## Mean nearest-neighbour distance and minimum direct gap of crystals that contain thallium

Listed below are 14 crystals that contain thallium together with their mean nearest-neighbour distance and minimum direct gap, as obtained from calculations with LDA in VASP.

```
crystal      structure  mean nearest-neighbour distance (Å)  minimum direct gap (eV)
KTlH4N2             Pm                               1.3996                      1.4
NbTlPb2O6         Amm2                               2.0176                      1.9
NaTlF4            R-3m                               2.2038                      3.1
ScTlO2            R-3m                               2.2866                      1.1
GaTlS2           P-6m2                               2.4493                      0.3
AlTlAsP           Pmm2                               2.4495                      0.2
Tl2SnBiAsS6         P3                               2.5593                      0.8
AlTlSe2         I4/mcm                               2.5906                      0.2
Tl2TeCl6         Fm-3m                               2.7231                      2.4
KTlTeCl6      P4_2/mmc                               2.7246                      2.4
Cs4VTlP4          I222                               2.7250                      0.2
Tl2ICl            R-3m                               3.1709                      1.5
Tl4BrCl3          Pmmm                               3.2002                      1.3
Tl2IBr          P4/mmm                               3.3022                      1.1
```

The mean nearest-neighbour distance and the minimum direct gap do not appear to be related in any systematic way for these crystals. Among the entries, Tl2IBr has the largest mean nearest-neighbour distance, at 3.3022 Å, and KTlH4N2 has the smallest mean nearest-neighbour distance, at 1.3996 Å.